**Table of change in volume per atom, substitution energy and distance to the site's neighbours for point defects in crystals that contain molybdenum**

For 15 point defects in crystals that contain molybdenum, we calculated the change in volume per atom, substitution energy and distance to the site's neighbours with PET-OMat-S, using UPET, and gathered the results in the table.

| crystal | crystal structure | defect | change in volume (%) | substitution energy (eV) | mean distance to neighbours (Å) |
|---|---|---|---|---|---|
| TiNb2Mo3 | P4/mmm | Hf-doped, cell of 24 atoms | 0.6 | 0.284 | 2.8226 |
| ZrHfMo4 | F-43m | W-doped, cell of 24 atoms | −1.3 | 1.454 | 3.1436 |
| Zr2Rh3Mo | R-3m | Hf-doped, −1.5% biaxial strain in the (0001) plane, cell of 24 atoms | −0.1 | −0.035 | 3.0823 |
| NaMo3S3 | P6_3/m | Ag-doped, cell of 28 atoms | −2.3 | 2.448 | 3.2886 |
| TiAl2Mo3C2 | P3m1 | P-doped, cell of 32 atoms | 3.0 | 1.476 | 2.2776 |
| TiMo3 | Pm-3n | W-doped, cell of 32 atoms | 0.1 | 0.098 | 2.9298 |
| VMoN2 | P-6m2 | Sb-doped, cell of 36 atoms | 3.6 | 6.792 | 2.3003 |
| NbMoCN | P6_3mc | P-doped, cell of 32 atoms | 2.5 | 0.787 | 2.3488 |
| PtIrMo6 | Pm-3 | Cu-doped, cell of 32 atoms | −0.5 | 1.085 | 2.7575 |
| W2MoSi6 | C222 | V-doped, cell of 36 atoms | −0.6 | −0.855 | 2.5921 |
| Pt2WMo | Pmm2 | Cr-doped, cell of 32 atoms | −0.6 | 0.391 | 2.7705 |
| NiMoSi | half-Heusler | Cu-doped, cell of 24 atoms | 0.5 | 1.445 | 2.4512 |
| MoN | P6_3mc | In-doped, cell of 32 atoms | 1.9 | 3.818 | 2.3058 |
| Al10WMo | P312 | Si-doped, cell of 36 atoms | −0.4 | 0.223 | 2.7713 |
| W3Mo2N5 | Cm | Ta-doped, cell of 30 atoms | 0.4 | −2.081 | 2.2047 |

Ag-doped NaMo3S3 has the largest distance to the site's neighbours in the table, at 3.2886 Å, and Ta-doped W3Mo2N5 the smallest, at 2.2047 Å. Look down the table and a trend appears: crystals whose distance to the site's neighbours is larger usually have a change in volume per atom that is smaller. W-doped TiMo3 and V-doped W2MoSi6 go against this trend. W-doped TiMo3 has the larger distance to the site's neighbours (2.9298 Å against 2.5921 Å), yet its change in volume per atom is larger, at 0.1 % against −0.6 %. Among the 4 crystals that contain nitrogen, the mean distance to the site's neighbours is 2.2899 Å. The remaining crystals average 2.8079 Å. The defect energies are for neutral defects, with atoms exchanged with the pure elements.